Calculated mean nearest-neighbour distance, c-axis lattice thermal conductivity at 300 K, estimated Vickers hardness and longitudinal speed of sound of crystals that contain aluminium

For 7 crystals that contain aluminium we calculated the mean nearest-neighbour distance, c-axis lattice thermal conductivity at 300 K, estimated Vickers hardness and longitudinal speed of sound with PET-OMat-S, using UPET. The results are collected in the table below.

<table>
<tr><th>crystal</th><th>structure</th><th>mean nearest-neighbour distance (Å)</th><th>c-axis lattice thermal conductivity at 300 K (W/(m K))</th><th>estimated Vickers hardness (GPa)</th><th>longitudinal speed of sound (km/s)</th></tr>
<tr><td>AlGa2In2Sb5</td><td>I-4m2</td><td>2.74</td><td>7.08</td><td>3.38</td><td>3.73</td></tr>
<tr><td>AlGaInSb3</td><td>P3m1</td><td>2.74</td><td>9.02</td><td>3.34</td><td>3.80</td></tr>
<tr><td>AlGa2Sb2P</td><td>P3m1</td><td>2.54</td><td>13.68</td><td>4.84</td><td>4.58</td></tr>
<tr><td>AlGa2SbP2</td><td>I-4m2</td><td>2.45</td><td>11.14</td><td>5.65</td><td>5.28</td></tr>
<tr><td>AlGa2As2P</td><td>I-4m2</td><td>2.44</td><td>25.19</td><td>6.22</td><td>5.35</td></tr>
<tr><td>Al5InP6</td><td>P3m1</td><td>2.40</td><td>13.52</td><td>6.46</td><td>6.94</td></tr>
<tr><td>Al6P5N</td><td>P31m</td><td>2.19</td><td>46.49</td><td>7.58</td><td>8.06</td></tr>
</table>

Crystals with a higher estimated Vickers hardness generally have a smaller mean nearest-neighbour distance. The highest estimated Vickers hardness in the table is that of Al6P5N (7.58 GPa), and the lowest is that of AlGaInSb3 (3.34 GPa). Of the crystals in the table, 4 contain antimony. Their mean estimated Vickers hardness is 4.30 GPa, whereas the remaining crystals average 6.75 GPa.